This table reports calculated minimum direct gap, lattice parameter a and density for 8 crystals of space group Pna2_1 that contain oxygen. The calculations were made with r2SCAN in the unnamed code. The mean atomic mass follows directly from the formula and does not depend on the calculations.

```
crystal  mean atomic mass (u)  minimum direct gap (eV)  a (Å)  density (g/cm³)
SiO2                       20                     6.46   5.05              2.3
Sc2O3                      28                     4.80   5.40              3.7
Al2O3                      20                     5.99   4.84              3.8
LiGaO2                     27                     3.98   5.40              4.2
TiZnO3                     32                     3.19   5.24              5.4
NbSbO4                     46                     3.10   5.57              5.7
GaCuO2                     41                     0.30   5.35              5.8
Ga2O3                      37                     3.16   5.04              6.1
```

- Crystals with a higher mean atomic mass mostly have a smaller minimum direct gap.
- The tendency does not hold for Sc2O3 and LiGaO2. The mean atomic mass is 28 u for Sc2O3 and 27 u for LiGaO2, so it is higher for Sc2O3, whereas the minimum direct gap of Sc2O3 (4.80 eV) is larger than that of LiGaO2 (3.98 eV).
- The minimum direct gap ranges from 0.30 eV for GaCuO2 to 6.46 eV for SiO2.